# Computed density, mean nearest-neighbour distance and density of states near the Fermi level for a set of crystals that contain antimony

Listed: density, mean nearest-neighbour distance and density of states near the Fermi level of 8 crystals that contain antimony. All values were calculated with PBEsol in VASP.

| crystal | structure | density (g/cm³) | mean nearest-neighbour distance (Å) | DOS within 0.2 eV of the Fermi level (states/eV per atom) |
|---|---|---|---|---|
| GaB2SbN2 | P3m1 | 5.714 | 1.82 | 0.2 |
| Ga3BSb3N | Cm | 5.784 | 2.13 | 0.3 |
| In2B2SbP3 | Cmm2 | 5.043 | 2.16 | 0.3 |
| Al3BSbP3 | P3m1 | 3.185 | 2.31 | 0.2 |
| In2B2Sb3As | Pmm2 | 5.968 | 2.40 | 0.2 |
| Fe3Ag3Sb2 | P4mm | 9.494 | 2.65 | 0.5 |
| NaMnSb | P4/nmm | 4.808 | 2.86 | 0.7 |
| AlSb | CsCl type | 5.696 | 3.04 | 0.5 |

A tendency is seen for the density of states near the Fermi level to be higher in crystals whose mean nearest-neighbour distance is larger. Against the tendency, the density of states near the Fermi level of In2B2Sb3As is lower than that of Ga3BSb3N (0.2 states/eV per atom against 0.3 states/eV per atom), although In2B2Sb3As has the larger mean nearest-neighbour distance (2.40 Å against 2.13 Å). Mean nearest-neighbour distance: maximum for AlSb (3.04 Å), minimum for GaB2SbN2 (1.82 Å).